Results for crystals that contain arsenic: effective hole mass, mean nearest-neighbour distance and minimum direct gap

Below are the effective hole mass, mean nearest-neighbour distance and minimum direct gap of 20 crystals that contain arsenic. All values come from r2SCAN calculations run in the unnamed plane-wave code.

```
crystal	hole mass (mₑ)	mean nearest-neighbour distance (Å)	minimum direct gap (eV)
Ga2AgAsSe2 (I-4m2)	0.1	2.478	0.353
CdSnAsP (I2_12_12_1)	0.1	2.568	0.357
Al2Ga3Sb4As (Imm2)	0.1	2.609	0.667
Al2GaB2As5 (Imm2)	0.3	2.288	0.669
In4AsP3 (P3m1)	0.2	2.571	0.742
AlGa2Sb2As (C222_1)	0.1	2.540	0.788
Mg4Cu4AsP3 (P-43m)	0.2	2.517	0.868
Ga5AsP3N (Imm2)	0.2	2.271	0.873
AlIn5AsP5 (P3m1)	0.2	2.515	0.936
Tl3AsSe3 (R3m)	0.4	2.732	1.012
Ga4As3P (Amm2)	0.1	2.409	1.230
CaInAsO (P6_3mc)	0.2	2.292	1.299
Al2CuAsS2 (I-4m2)	0.6	2.326	1.306
LaAl2AsO6 (R32)	1.8	1.971	1.336
Al4In3As4P3 (R3m)	0.3	2.460	1.394
Ga5As2P3 (Imm2)	0.2	2.376	1.681
Al5AsP4 (Imm2)	0.5	2.379	1.776
KAsO2 (R-3m)	1.9	2.336	1.972
Al4CdAs4S (R3m)	0.3	2.433	2.053
MgAl4As4Se (R3m)	0.4	2.463	2.206
```

The minimum direct gap ranges from 0.353 eV for Ga2AgAsSe2 to 2.206 eV for MgAl4As4Se. As a rule, the minimum direct gap rises as the effective hole mass rises, although individual crystals deviate. Compare Al2GaB2As5 and Ga4As3P: the effective hole mass is 0.3 mₑ for Al2GaB2As5 and 0.1 mₑ for Ga4As3P, so Al2GaB2As5 has the larger effective hole mass. Its minimum direct gap is nevertheless smaller, at 0.669 eV against 1.230 eV.